Using CP2K at the LDA level, we computed the mean nearest-neighbour distance, density and formation energy of 9 crystals of three elements. The table collects these results. The mean atomic mass is included for comparison. It is taken from the formula and does not depend on the calculations.

```
crystal   structure  mean nearest-neighbour distance (Å)  density (g/cm³)  formation energy (eV/atom)  mean atomic mass (u)
SnSiO4           C2                                 1.68            3.542                     −2.1929                 35.13
SnSiO3         Amm2                                 1.87            5.177                     −1.3784                 38.96
Cu3AsSe4      P-43m                                 2.36            5.819                     −0.1249                 72.68
VCrAs2       Pmc2_1                                 2.37            7.590                     −0.3915                 63.20
Sc3InC        Pm-3m                                 2.41            4.916                     −0.7684                 52.34
KGa9Co2      P6/mmm                                 2.48            6.575                     −0.2727                 65.37
Cs2SnCl6      Fm-3m                                 2.68            3.938                     −1.7612                 66.36
In2CuAg        Pmm2                                 2.77            9.118                      0.0964                100.26
InSnBr3        Pnma                                 2.91            5.219                     −0.9772                 94.65
```

- Compare the mean nearest-neighbour distance with the mean atomic mass: where one is larger, the other is usually higher too.
- The tendency does not hold for Sc3InC and Cu3AsSe4. The mean nearest-neighbour distance of Sc3InC is larger, 2.41 Å against 2.36 Å, but its mean atomic mass, 52.34 u, is lower than that of Cu3AsSe4, 72.68 u.
- The mean nearest-neighbour distance ranges from 1.68 Å for SnSiO4 to 2.91 Å for InSnBr3.

With LDA, volumes are usually a little smaller than measured, so the densities are a little too high.